### Results for crystals of three elements: phonon-limited electron mobility at 300 K and mean nearest-neighbour distance

For 14 crystals of three elements, the table gives the phonon-limited electron mobility at 300 K and mean nearest-neighbour distance as calculated with r2SCAN. The calculations were run in VASP 6.6.1. For the mobility, the bands were fitted to HSE06 in VASP, and the electron–phonon couplings come from a GGA in Quantum ESPRESSO.

<table>
<tr><th>crystal</th><th>electron mobility at 300 K (cm²/(V s))</th><th>mean nearest-neighbour distance (Å)</th></tr>
<tr><td>AlAgO2 (P6_3/mmc)</td><td>100</td><td>1.9643</td></tr>
<tr><td>MgHgO2 (R-3m)</td><td>133</td><td>2.0246</td></tr>
<tr><td>MgCdO2 (Pmmn)</td><td>174</td><td>2.1432</td></tr>
<tr><td>ZrSeO (P4/nmm)</td><td>204</td><td>2.4323</td></tr>
<tr><td>TiAl2Ru (F-43m)</td><td>225</td><td>2.6490</td></tr>
<tr><td>NaSrP (half-Heusler)</td><td>239</td><td>3.0462</td></tr>
<tr><td>MgSiN2 (I-42d)</td><td>280</td><td>1.8348</td></tr>
<tr><td>MgZn3O4 (R-3m)</td><td>291</td><td>2.1222</td></tr>
<tr><td>AlSiP (P3m1)</td><td>527</td><td>2.3349</td></tr>
<tr><td>Ca2AuP (Heusler)</td><td>580</td><td>3.0887</td></tr>
<tr><td>Al4SbP3 (Amm2)</td><td>624</td><td>2.4078</td></tr>
<tr><td>HfSi3C4 (Amm2)</td><td>715</td><td>1.9192</td></tr>
<tr><td>B2TeC (I-42d)</td><td>739</td><td>1.8553</td></tr>
<tr><td>GaInP2 (P-4m2)</td><td>2502</td><td>2.4249</td></tr>
</table>

The phonon-limited electron mobility at 300 K ranges from 100 cm²/(V s) for AlAgO2 to 2502 cm²/(V s) for GaInP2. The values in the table do not show any clear tendency linking the mean nearest-neighbour distance with the phonon-limited electron mobility at 300 K.